Using PW91 as implemented in VASP 6.6.1, the band gap and shear modulus of 9 crystals that contain tin were calculated. The results are shown below.

```
crystal                band gap (eV)  shear modulus (GPa)
Si7Ge8Sn (P-4m2)               0.340                   51
SiSn2Pb (P-4m2)                0.000                   19
SrCaSn2O6 (Fm-3m)              1.200                   87
GeSnO4 (Cmmm)                  0.608                  101
GeSn (zinc blende)             0.000                   29
GeSn4C3 (P-43m)                0.000                   53
Si6GeSn (R3m)                  0.247                   52
TiNiSn (half-Heusler)          0.432                   66
SrSn2PbO6 (Fm-3m)              1.083                   86
```

Where the shear modulus is higher, the band gap is mostly larger as well. GeSn4C3 goes against this trend. Its shear modulus is higher than that of Si7Ge8Sn, 53 GPa against 51 GPa. Yet its band gap is smaller, 0.000 eV against 0.340 eV. Among these crystals, GeSnO4 has the highest shear modulus, at 101 GPa, and SiSn2Pb the lowest, at 19 GPa.